# Calculated change in volume per atom and distance to the site's neighbours of point defects in crystals that contain silicon

Listed here are 8 point defects in crystals that contain silicon with their change in volume per atom and distance to the site's neighbours, calculated at the PBEsol level using GPAW.

| crystal | crystal structure | defect | change in volume (%) | mean distance to neighbours (Å) |
|---|---|---|---|---|
| SiGe3O8 | C2 | 6.25% Cl | 11.73 | 2.50 |
| TaSiC2 | P3m1 | 25% As | 11.72 | 2.51 |
| Si | R-3 | 12.5% As | 2.52 | 2.46 |
| Si13Ge | Cm | In-doped, cell of 28 atoms | 1.85 | 2.55 |
| HfSi2 | Cmcm | 12.5% Ge | 1.12 | 2.70 |
| Si7Ge9 | P3m1 | Sb-doped, cell of 48 atoms | 1.07 | 2.60 |
| Si5Ge | Pm | 2.5% Ga | 0.34 | 2.41 |
| Si3Ge4C | P3m1 | 16.7% Mn | -1.25 | 2.45 |

Of the crystals in the table, HfSi2 with 12.5% Ge has the largest distance to the site's neighbours (2.70 Å) and Si5Ge with 2.5% Ga the smallest (2.41 Å). I find no clear connection between the distance to the site's neighbours and the change in volume per atom of these crystals.